### Effective hole mass and band gap for crystals of four elements

We calculated the effective hole mass and band gap of 7 crystals of four elements with LDA, using GPAW 26.7.0 with local orbitals, and the results are listed below. We did not relax the structures with the same method. They had already been relaxed with r2SCAN. The mean atomic mass column is not computed by the method. It is fixed by the formula of each crystal.

\begin{tabular}{lrrrr}
\hline
crystal & structure & mean atomic mass (u) & hole mass (mₑ) & band gap (eV) \\
\hline
ZnCd5SeS5 & Cm & 72.2 & 0.280 & 0.800 \\
Cd5HgSeS5 & Cm & 83.5 & 0.198 & 0.441 \\
ZrTiSn2O6 & P4/mmm & 47.3 & 0.355 & 1.529 \\
Mg3Zn2Pb3S8 & C2/m & 67.6 & 0.359 & 0.878 \\
MgCd5SeS5 & Cm & 68.8 & 0.345 & 1.005 \\
WSi2GeO8 & P3m1 & 36.7 & 2.502 & 2.503 \\
Zn2AlAgSe4 & I-42m & 72.7 & 0.248 & 0.899 \\
\hline
\end{tabular}

If you compare pairs of crystals, the one with the higher mean atomic mass mostly has the smaller band gap. An example that breaks the pattern: MgCd5SeS5 (mean atomic mass 68.8 u, band gap 1.005 eV) and Mg3Zn2Pb3S8 (mean atomic mass 67.6 u, band gap 0.878 eV). Although the mean atomic mass of MgCd5SeS5 is higher, its band gap is larger. The band gap ranges from 0.441 eV for Cd5HgSeS5 up to 2.503 eV for WSi2GeO8. The mean band gap is 0.781 eV for the 4 crystals that contain sulfur and 1.644 eV for all others.